Calculated values: effective hole mass and band gap of crystals that contain barium

In the following table, 11 crystals that contain barium are compared by their effective hole mass and band gap, as calculated with PBE in PySCF 2.15.1. The geometries come from an earlier relaxation with PBEsol. The mean atomic mass is not a calculated result but follows directly from the chemical formula.

| crystal | structure | hole mass (mₑ) | band gap (eV) | mean atomic mass (u) |
|---|---|---|---|---|
| BaPb3Se4 | Pm-3m | 0.121 | 0.4 | 134.35 |
| Ba5P4 | Pnma | 0.619 | 0.9 | 90.06 |
| BaPb3Te4 | Pm-3m | 0.107 | 0.7 | 158.67 |
| BaTe | rock salt | 0.274 | 1.4 | 132.47 |
| Ba3PbTe4 | Pm-3m | 0.308 | 0.9 | 141.20 |
| Ba3PbSe4 | Pm-3m | 0.197 | 1.5 | 116.88 |
| BaSrTiSnO6 | Pmmm | 1.101 | 2.5 | 48.75 |
| Ba4TeSe3 | Pm-3m | 0.353 | 1.8 | 114.23 |
| BaPCl | Cc | 1.104 | 0.6 | 67.92 |
| Cs2BaSnI6 | P4/m | 0.344 | 1.4 | 128.33 |
| BaPbTe2 | P4/mmm | 0.333 | 0.9 | 149.93 |

At 1.104 mₑ, BaPCl has the largest effective hole mass in the table, and BaPb3Te4, at 0.107 mₑ, has the smallest. Crystals with a higher mean atomic mass generally have a smaller effective hole mass. Against this tendency, the effective hole mass of BaPbTe2 is larger than that of Ba3PbSe4, 0.333 mₑ as opposed to 0.197 mₑ, even though BaPbTe2 has the higher mean atomic mass of the two (149.93 u as opposed to 116.88 u). A mean effective hole mass of 0.213 mₑ is found for the 5 crystals that contain lead, against 0.633 mₑ for all others in the table.